I ran r2SCAN+D3(BJ)-ATM calculations in the unnamed plane-wave code for 9 crystals that contain indium, and the table gives the resulting volume per atom, density of states near the Fermi level and density.

| crystal | structure | volume per atom (Å³) | DOS within 0.2 eV of the Fermi level (states/eV per atom) | density (g/cm³) |
|---|---|---|---|---|
| Th2In | I4/mcm | 30.4 | 0.94 | 10.537 |
| InSe | rock salt | 24.8 | 0.47 | 6.482 |
| InAgTeO | P3m1 | 22.3 | 0.41 | 6.812 |
| LiIn3 | Cu3Au type | 22.4 | 0.37 | 6.506 |
| InCu2Ag | P-6m2 | 17.5 | 0.33 | 8.299 |
| In2SeS2 | P-3m1 | 27.3 | 0.15 | 4.535 |
| GaInTe3 | R32 | 29.9 | 0.13 | 6.301 |
| GaInSe3 | R32 | 23.4 | 0.12 | 5.984 |
| Ga3InAsN3 | Amm2 | 14.8 | 0.06 | 6.194 |

The density of states near the Fermi level and the density broadly rise together. Crystals with a higher density of states near the Fermi level mostly also have a higher density. One departure from the trend: InSe has a higher density of states near the Fermi level than InCu2Ag (0.47 states/eV per atom versus 0.33 states/eV per atom), while its density is lower (6.482 g/cm³ versus 8.299 g/cm³). Of the crystals listed, 3 contain gallium. Their mean density of states near the Fermi level is 0.10 states/eV per atom, while the others have a mean of 0.45 states/eV per atom.